## The density, band gap and mean nearest-neighbour distance of crystals that contain oxygen from calculation

Each row of the table is one of 6 crystals that contain oxygen. The columns give the density, band gap and mean nearest-neighbour distance. All entries were obtained with PBE in VASP.

| crystal | structure | density (g/cm³) | band gap (eV) | mean nearest-neighbour distance (Å) |
|---|---|---|---|---|
| TiSi3O8 | P3m1 | 1.893 | 4.170 | 1.64 |
| Mg2TaAlO6 | P4/mmm | 5.125 | 1.698 | 2.00 |
| Mn3O4 | F-43m | 4.869 | 0.000 | 2.03 |
| TaClO2 | P4/mmm | 5.461 | 1.184 | 2.08 |
| Gd2CuO4 | I4/mmm | 8.012 | 0.000 | 2.15 |
| Sr2Br2O | Cmmm | 4.247 | 3.210 | 2.82 |

Crystals with a higher density mostly have a smaller band gap. An exception appears with TaClO2 and Mn3O4. With 5.461 g/cm³, TaClO2 has the higher density, while Mn3O4 has 4.869 g/cm³. The band gap of TaClO2, 1.184 eV, is larger than the 0.000 eV of Mn3O4.

The band gaps here come from PBE. They are usually smaller than measured band gaps.